The following 10 point defects in crystals that contain oxygen are listed with their maximum shift of a host atom, maximum atomic spin moment and defect formation energy, as calculated in the unnamed code with r2SCAN.

| crystal | crystal structure | defect | max. shift of a host atom (Å) | max. spin moment of an atom (μB) | defect formation energy (eV) |
|---|---|---|---|---|---|
| VSeO4 | P2_1/c | O vacancy (next to 1 Se and 2 V), cell of 47 atoms | 0.22 | 0.717 | 3.688 |
| MnHO2 | P2_1/c | O vacancy (3-fold site), cell of 31 atoms | 0.57 | 3.782 | 3.854 |
| MgCdSiSnO6 | R3 | Cd-on-Sn antisite, cell of 70 atoms | 0.16 | 0.246 | 4.810 |
| MgZn3Cd2O6 | Cm | Cd vacancy (site 1 of 2), cell of 35 atoms | 0.17 | 0.372 | 5.314 |
| Zn3TeO6 | R3 | Zn vacancy (site 3 of 3), cell of 39 atoms | 0.16 | 0.147 | 6.101 |
| AlGaO3 | R32 | Ga vacancy, cell of 39 atoms | 0.38 | 0.552 | 9.435 |
| SrHfO3 | Pnma | Sr vacancy, cell of 39 atoms | 0.36 | 0.186 | 9.754 |
| Al2Ga2GeO8 | C2/m | Ga vacancy, cell of 25 atoms | 0.23 | 0.716 | 9.774 |
| Sc2AlGaO6 | Cm | Sc vacancy (6-fold site), cell of 29 atoms | 0.41 | 0.734 | 12.196 |
| TaAlO4 | Pbcn | Ta vacancy, cell of 47 atoms | 0.29 | 1.027 | 18.488 |

- The table shows a tendency toward a larger maximum atomic spin moment in crystals with a larger maximum shift of a host atom.
- One exception: the Sr vacancy in SrHfO3, with maximum shift of a host atom 0.36 Å, has a maximum atomic spin moment of 0.186 μB, while the O vacancy in VSeO4, with maximum shift of a host atom 0.22 Å, has 0.717 μB. So the Sr vacancy in SrHfO3 has the larger maximum shift of a host atom but its maximum atomic spin moment is smaller.
- A further exception is the Ga vacancy in AlGaO3. Its maximum shift of a host atom of 0.38 Å is larger than that of the Ta vacancy in TaAlO4 (0.29 Å), but its maximum atomic spin moment of 0.552 μB is smaller than the 1.027 μB of the Ta vacancy in TaAlO4.
- Maximum atomic spin moment: maximum 3.782 μB (the O vacancy in MnHO2), minimum 0.147 μB (the Zn vacancy in Zn3TeO6).

Defect energies are for neutral defects, with atoms exchanged with the pure elements.